# Table of band gap and volume per atom, crystals that contain lead

All values below are calculated results, not measurements: band gap and volume per atom of 6 crystals that contain lead, obtained with r2SCAN using VASP 6.6.1.

\begin{tabular}{lrrr}
\hline
crystal & structure & band gap (eV) & volume per atom (Å³) \\
\hline
ZrAl2PbO6 & I-42m & 2.241 & 10.35 \\
Ge5Sn4Pb & R3m & 0.000 & 29.51 \\
Pb4SeS3 & Pm-3m & 0.630 & 27.45 \\
Y3PbC & Pm-3m & 0.000 & 23.65 \\
PbSb & P4/mmm & 0.000 & 31.39 \\
TiPbN2 & P4/nmm & 0.389 & 14.42 \\
\hline
\end{tabular}

Sorting by volume per atom roughly reverses the order by band gap, with a larger volume per atom usually meaning a smaller band gap. Pb4SeS3 goes against this: its volume per atom is larger than that of Y3PbC (27.45 Å³ against 23.65 Å³), yet its band gap is larger (0.630 eV against 0.000 eV).